Here are the calculated density and maximum atomic spin moment for 12 crystals of space group P4/mmm, obtained with r2SCAN in the unnamed plane-wave code. The mean atomic mass column comes from the formula, not from the calculations.

```
crystal    density (g/cm³)  mean atomic mass (u)  max. spin moment of an atom (μB)
Ca2Cr2O5               4.1                    29                             2.401
Sc2GaCo                5.3                    55                             1.477
Sr2TiRuO6              5.8                    42                             1.105
ZrCrN2                 6.5                    43                             2.752
Sr2HfRuO6              7.1                    55                             1.143
AlFe6SnC2              7.4                    50                             2.030
Fe2Ni2N                7.7                    49                             2.631
Fe4Co3Rh               8.7                    63                             3.187
Ga2CoNi                9.1                    64                             0.720
CoAu                  14.5                   128                             2.109
FeCoPt2               15.4                   126                             3.370
VAu3                  15.8                   160                             2.104
```

Of the crystals in the table, VAu3 has the highest density, 15.8 g/cm³, and Ca2Cr2O5 the lowest density, 4.1 g/cm³. As a tendency, a higher mean atomic mass goes with a higher density.

Sc2GaCo and Fe2Ni2N go against this. The mean atomic mass of Sc2GaCo is higher (55 u against 49 u), but its density is lower (5.3 g/cm³ against 7.7 g/cm³). The volume per atom is 17.26 Å³ for Sc2GaCo and 10.54 Å³ for Fe2Ni2N. That difference explains why Sc2GaCo is the less dense crystal despite its heavier atoms, since density is mean atomic mass divided by volume per atom. For the 3 crystals that contain oxygen, the density averages 5.7 g/cm³. The remaining crystals average 10.0 g/cm³.